All values in the table were calculated with PET-OMat-S using UPET. They cover the Debye temperature, longitudinal speed of sound, elastic constant C12 and shear modulus of 11 crystals that contain gallium.

```json
[
  {"crystal": "Y2GaAg (P4/mmm)", "elastic Debye temperature (K)": 228.3, "longitudinal speed of sound (km/s)": 3.9, "C12 (GPa)": 56.44, "shear modulus (GPa)": 24},
  {"crystal": "AlGa4Sb3As2 (R3m)", "elastic Debye temperature (K)": 270.2, "longitudinal speed of sound (km/s)": 4.3, "C12 (GPa)": 29.59, "shear modulus (GPa)": 30},
  {"crystal": "VGaGeC (P3m1)", "elastic Debye temperature (K)": 284.5, "longitudinal speed of sound (km/s)": 4.9, "C12 (GPa)": 80.47, "shear modulus (GPa)": 24},
  {"crystal": "NbGaPt (half-Heusler)", "elastic Debye temperature (K)": 293.7, "longitudinal speed of sound (km/s)": 4.7, "C12 (GPa)": 129.30, "shear modulus (GPa)": 58},
  {"crystal": "ScGa3 (Cu3Au type)", "elastic Debye temperature (K)": 308.3, "longitudinal speed of sound (km/s)": 4.4, "C12 (GPa)": 45.50, "shear modulus (GPa)": 35},
  {"crystal": "GaAuO2 (R-3m)", "elastic Debye temperature (K)": 339.5, "longitudinal speed of sound (km/s)": 4.8, "C12 (GPa)": 91.39, "shear modulus (GPa)": 55},
  {"crystal": "MnGaPtRu (F-43m)", "elastic Debye temperature (K)": 348.5, "longitudinal speed of sound (km/s)": 4.9, "C12 (GPa)": 151.96, "shear modulus (GPa)": 79},
  {"crystal": "HfZnGa2N4 (I-42m)", "elastic Debye temperature (K)": 432.4, "longitudinal speed of sound (km/s)": 5.8, "C12 (GPa)": 120.49, "shear modulus (GPa)": 66},
  {"crystal": "Sc3Al3Ga2Ru (P-62m)", "elastic Debye temperature (K)": 436.9, "longitudinal speed of sound (km/s)": 6.0, "C12 (GPa)": 49.21, "shear modulus (GPa)": 56},
  {"crystal": "Al4GaP5 (R3m)", "elastic Debye temperature (K)": 511.6, "longitudinal speed of sound (km/s)": 7.4, "C12 (GPa)": 49.61, "shear modulus (GPa)": 48},
  {"crystal": "Cr4GaInC2 (P-6m2)", "elastic Debye temperature (K)": 511.9, "longitudinal speed of sound (km/s)": 6.0, "C12 (GPa)": 66.06, "shear modulus (GPa)": 91}
]
```

The Debye temperature follows the shear modulus in most cases: a higher shear modulus, a higher Debye temperature. NbGaPt and Al4GaP5 do not follow this: NbGaPt has the higher shear modulus (58 GPa against 48 GPa), but its Debye temperature is lower (293.7 K against 511.6 K). MnGaPtRu versus Sc3Al3Ga2Ru is a further counterexample: the shear modulus is higher for MnGaPtRu (79 GPa against 56 GPa), whereas the Debye temperature is lower for MnGaPtRu (348.5 K against 436.9 K).